## Table of volume per atom and density for crystals of space group P6_3/mmc

Using LAMMPS and rigid-ion Morse, the volume per atom and density were calculated for 8 crystals of space group P6_3/mmc, as listed in the table below. The mean atomic mass needs no calculation, since the formula alone fixes it.

| crystal | volume per atom (Å³) | mean atomic mass (u) | density (g/cm³) |
|---|---|---|---|
| LiScO2 | 12.87 | 21 | 2.7 |
| LiAlO2 | 9.95 | 16 | 2.8 |
| Mg4ScAlO7 | 11.36 | 22 | 3.2 |
| BaO | 25.87 | 77 | 4.9 |
| Zn2Al2O5 | 10.05 | 29 | 4.9 |
| SnO2 | 28.98 | 50 | 2.9 |
| CuScO2 | 12.72 | 35 | 4.6 |
| BaZrO3 | 15.56 | 55 | 5.9 |

The volume per atom ranges from 9.95 Å³ for LiAlO2 up to 28.98 Å³ for SnO2. A larger volume per atom tends to come with a higher mean atomic mass in this table. LiScO2 and Zn2Al2O5 go against this: LiScO2 has a volume per atom of 12.87 Å³ and Zn2Al2O5 one of 10.05 Å³, but the mean atomic mass is 21 u for LiScO2 and 29 u for Zn2Al2O5, so that of LiScO2 is lower.